Collected here are 12 point defects in crystals that contain gallium together with their outward shift of the neighbours and defect formation energy, as calculated in SevenNet 0.13.0 with SevenNet-l3i5+D3(BJ).

```
crystal	crystal structure	defect	mean outward shift of neighbours (Å)	defect formation energy (eV)
AlGaAg2S4	I-4	S vacancy, cell of 31 atoms	-0.688	2.7
Ga6As5P	P3m1	As vacancy (site 3 of 5), cell of 35 atoms	-0.331	2.6
AlGa2P3	P3m1	Al vacancy (site 2 of 2), cell of 47 atoms	-0.280	3.5
Ga4TeSeS2	P3m1	Ga vacancy (site 3 of 4), cell of 31 atoms	-0.112	2.7
Zn2Al3GaO8	R-3m	Ga-on-Zn antisite, cell of 28 atoms	0.004	1.2
Al5GaN6	Cm	Ga-on-Al antisite (site 1 of 5), cell of 36 atoms	0.051	1.9
GaIn3Te2Se2	P3m1	Te-on-Se antisite (site 2 of 2), cell of 32 atoms	0.074	0.4
Cs2LiGaF6	P-3m1	F vacancy, cell of 29 atoms	0.139	5.1
GaAlN2	P3m1	Ga vacancy (site 2 of 2), cell of 31 atoms	0.175	7.6
Al2GaN3	Cm	Al vacancy (site 4 of 4), cell of 35 atoms	0.181	9.8
Ga3AlN4	P3m1	Al vacancy, cell of 31 atoms	0.223	9.2
GaBP2	R3m	Ga-on-B antisite, cell of 28 atoms	0.307	-1.1
```

Sorting the crystals by outward shift of the neighbours leaves their defect formation energy without any recognisable pattern. Here the defects carry no charge, and the energies refer to exchanging atoms with the pure elements.